**Results for point defects in crystals that contain germanium: change in volume per atom and density of states near the Fermi level**

For 19 point defects in crystals that contain germanium, the change in volume per atom and density of states near the Fermi level were calculated with rev-vdW-DF2 using CP2K. The results are collected in the following table.

| crystal | crystal structure | defect | change in volume (%) | DOS within 0.4 eV of the Fermi level (states/eV per atom) |
|---|---|---|---|---|
| Ge2Sb2Te5 | P-3m1 | Y-doped, cell of 36 atoms | 0.4 | 0.220 |
| Ca2Ge2Sn | P4/mbm | 25% Sb | 5.1 | 0.368 |
| WMoSi3Ge | P4mm | 16.7% Zn, +2% biaxial strain in the (001) plane | 1.8 | 0.374 |
| LaPd2Ge2 | I4/mmm | Zr-doped, cell of 25 atoms | -2.5 | 0.528 |
| SiGe2Sn | R3m | In-doped, cell of 28 atoms | -0.3 | 0.135 |
| GeSnPbC | R3m | 14.3% Ga | -0.3 | 0.226 |
| Ti2GeC | P6_3/mmc | 25% Si | 5.2 | 0.553 |
| GeSnTe2 | Pmn2_1 | 12.5% Bi | -0.9 | 0.137 |
| Pd2SiGe | Pmn2_1 | 25% In | 2.0 | 0.276 |
| LaAl2Ge2 | P-3m1 | Lu-doped, cell of 30 atoms | -1.8 | 0.330 |
| Ge5Sn3 | R3 | Al-doped, cell of 32 atoms | 0.4 | 0.394 |
| Ge | diamond | 3.12% As | 1.1 | 0.160 |
| GePb | zinc blende | Sb-doped, cell of 32 atoms | 1.8 | 0.201 |
| TiTaSiGe | Pmm2 | 12.5% Al | -0.1 | 0.515 |
| Hf4Ni7Ge6 | Im-3m | 14.3% Pd | 2.3 | 0.728 |
| Sc4Ge3 | I-43d | 8.33% Sn | 1.6 | 0.550 |
| TiSiGe | Imm2 | 20% Al | -0.1 | 0.599 |
| LaIrGe3 | I4mm | As-doped, cell of 25 atoms | 0.2 | 0.313 |
| Si5Ge3Sn3C5 | Pm | 20% B | 1.5 | 0.118 |

Within this set, the change in volume per atom shows no evident dependence on the density of states near the Fermi level.